The table lists density, mean nearest-neighbour distance and minimum direct gap for 14 crystals of space group Pm. All values were calculated with LDA in Quantum ESPRESSO.

| crystal | density (g/cm³) | mean nearest-neighbour distance (Å) | minimum direct gap (eV) |
|---|---|---|---|
| Hf5GeN8 | 8.6 | 1.984 | 1.4 |
| HfSiC2 | 8.1 | 1.944 | 0.7 |
| TaVO5 | 6.2 | 1.810 | 1.3 |
| GeSn5N8 | 6.0 | 1.964 | 0.4 |
| In7BAs2P6 | 5.1 | 2.384 | 0.1 |
| GaIn7As2P6 | 5.1 | 2.484 | 0.3 |
| Si2Ge3SnN8 | 5.0 | 1.788 | 2.4 |
| AlIn7As2P6 | 4.9 | 2.486 | 0.5 |
| ZrMoO5 | 4.8 | 1.871 | 1.0 |
| Ge2SiN4 | 4.7 | 1.773 | 3.2 |
| Al3GaSb4 | 4.7 | 2.630 | 0.5 |
| GaAl3As4 | 4.2 | 2.435 | 1.1 |
| GaAl3N4 | 4.1 | 1.884 | 3.7 |
| Si5GeN8 | 3.7 | 1.731 | 4.2 |

For the mean nearest-neighbour distance, Si5GeN8 marks the low end of the table and Al3GaSb4 the high end. As a tendency, a larger mean nearest-neighbour distance goes with a smaller minimum direct gap. Al3GaSb4 and In7BAs2P6 go against the tendency. The mean nearest-neighbour distance is larger for Al3GaSb4, at 2.630 Å against 2.384 Å. Its minimum direct gap is still larger, at 0.5 eV against 0.1 eV. With a mean nearest-neighbour distance of 1.871 Å, ZrMoO5 nearly matches GaAl3N4 at 1.884 Å. The minimum direct gap is 1.0 eV for ZrMoO5 but 3.7 eV for GaAl3N4.